**Ionisation energy and band gap across films that contain sulfur**

Here are ionisation energy and band gap for 12 films that contain sulfur. None of these are measured. They were calculated with HSE06@PBE in GPAW. Before these calculations, the structures had been relaxed with r2SCAN.

```
crystal         crystal structure    film  ionisation energy (eV)  band gap (eV)
Rb2S(111)            antifluorite  13.6 Å                   3.637           2.65
KBiS2(11-20)                 R-3m   6.2 Å                   4.624           1.37
Na4SeS(101)                P4/mmm  11.5 Å                   4.671           3.11
PbS(11-20)                 P6_3mc   4.1 Å                   5.304           2.42
MgPbSeS(11-20)              P-6m2   5.9 Å                   5.318           1.20
Lu2S3(0001)                  R-3c   6.0 Å                   5.395           3.00
KLuS2(11-20)                 R-3m   8.0 Å                   5.432           3.66
MgS(001)                rock salt   7.8 Å                   6.230           3.84
SnS2(001)                   Fd-3m   7.9 Å                   6.612           1.93
PbSO3(010)                 P2_1/m   8.1 Å                   6.777           3.65
BeS(110)              zinc blende  10.3 Å                   7.118           3.95
CaSO4(100)                   Cmcm   7.0 Å                   8.771           7.47
```

The ionisation energy ranges from 3.637 eV for Rb2S(111) to 8.771 eV for CaSO4(100). Crystals with a higher ionisation energy mostly have a larger band gap as well. The tendency does not hold for MgPbSeS(11-20) and Rb2S(111). The ionisation energy is 5.318 eV for MgPbSeS(11-20) and 3.637 eV for Rb2S(111). The band gap is 1.20 eV for MgPbSeS(11-20) and 2.65 eV for Rb2S(111), so smaller for MgPbSeS(11-20).